Defect formation energy, outward shift of the neighbours and maximum shift of a host atom of point defects in crystals that contain selenium from calculation

Below are 7 point defects in crystals that contain selenium. For each one, Quantum ESPRESSO 7.5 calculations at the PBE+D3(BJ) level give the defect formation energy, outward shift of the neighbours and maximum shift of a host atom shown.

```
crystal      crystal structure                                                                  defect  defect formation energy (eV)  mean outward shift of neighbours (Å)  max. shift of a host atom (Å)
GaIn3Se3S                 P3m1                              In vacancy (site 1 of 3), cell of 31 atoms                         2.460                                 −0.78                          1.326
SnSeS                     P3m1                               S vacancy (site 2 of 4), cell of 35 atoms                         1.413                                  0.06                          0.630
BiSe                     P-3m1                              Se vacancy (site 3 of 3), cell of 35 atoms                         1.173                                 −0.17                          0.168
InSe                  P6_3/mmc  In vacancy, +1.5% biaxial strain in the (0001) plane, cell of 31 atoms                         2.568                                 −0.73                          1.354
Bi4Se3                    R-3m                      Se-on-Bi antisite (next to 6 Se), cell of 28 atoms                         1.046                                 −0.01                          0.369
In2SeS                     R3m                    In vacancy (next to 1 In and 3 Se), cell of 27 atoms                         2.549                                 −0.80                          1.232
GaIn3Te2Se2               P3m1                      In-on-Te antisite (next to 3 Ga), cell of 32 atoms                         1.908                                 −0.11                          0.189
```

- Of all entries, the In vacancy in InSe shows the highest defect formation energy (2.568 eV) and the Se-on-Bi antisite in Bi4Se3 the lowest (1.046 eV).
- In general, a higher defect formation energy goes with a larger maximum shift of a host atom in this table.
- The Se vacancy in BiSe does not fit this tendency: its defect formation energy is higher than that of the Se-on-Bi antisite in Bi4Se3 (1.173 eV against 1.046 eV), yet its maximum shift of a host atom is smaller, 0.168 Å against 0.369 Å.
- Split the table into the 4 crystals that contain indium and the rest. The mean defect formation energy is 2.371 eV in the first group and 1.211 eV in the second.

For the defect energies, we use neutral defects and exchange atoms with the pure elements.